We calculate the volume per atom, elastic constant C44 and elastic constant C12 of 16 crystals that contain titanium with MACE-MPA-0, using MACE 0.3.16, and collect the results in the table below. The formula alone fixes the mean atomic mass, so this column does not come from the calculations.

```
crystal           structure  volume per atom (Å³)  mean atomic mass (u)  C44 (GPa)  C12 (GPa)
TiAg3                P4/mmm                 17.74                 92.87       44.7         54
Ti2ZnPt                P4mm                 15.49                 89.05       88.2        140
Ti3Ru2               I4/mmm                 14.85                 69.15       69.5         94
Ti3Co7Mo3               R3m                 12.87                 64.92       54.5        154
Ti4In2CN              P-3m1                 14.92                 55.89       71.4         95
Ba2TiO4              I4/mmm                 15.75                 55.22       44.9         68
Sr2TiReO6             Fm-3m                 12.61                 50.53       66.2        108
SrTi2PbO6             Fm-3m                 12.42                 48.65      102.0        115
TiMo3C4               P-6m2                 10.44                 47.97      100.8        257
TiNb4VN6               P3m1                 10.35                 46.21      153.5        189
TiAlCo                 I4mm                 13.88                 44.59       63.3        103
TiInO3     cubic perovskite                 12.22                 42.14       71.5        170
SrTiO2                  R3m                 16.75                 41.87       32.7         89
ZrTi2N2O               I4mm                 10.81                 38.50       69.0        195
TiNiSi4              P4/mmm                 14.87                 36.48       90.0         75
Mg7Ti                 Fm-3m                 21.92                 27.25       33.0         38
```

- The elastic constant C44 is highest for TiNb4VN6, at 153.5 GPa, and lowest for SrTiO2, at 32.7 GPa.
- You can see a tendency for the elastic constant C44 to be lower where the volume per atom is larger.
- Ti2ZnPt and Ti3Co7Mo3 go against the tendency. The volume per atom of Ti2ZnPt is larger (15.49 Å³, compared with 12.87 Å³), and still its elastic constant C44 is higher: 88.2 GPa compared with 54.5 GPa.
- A similar volume per atom does not guarantee a similar elastic constant C44: TiMo3C4 and TiNb4VN6 have 10.44 Å³ and 10.35 Å³, but 100.8 GPa and 153.5 GPa.
- Averaged over the 3 crystals that contain nitrogen, the elastic constant C44 comes to 98.0 GPa. The other crystals give a mean of 66.3 GPa.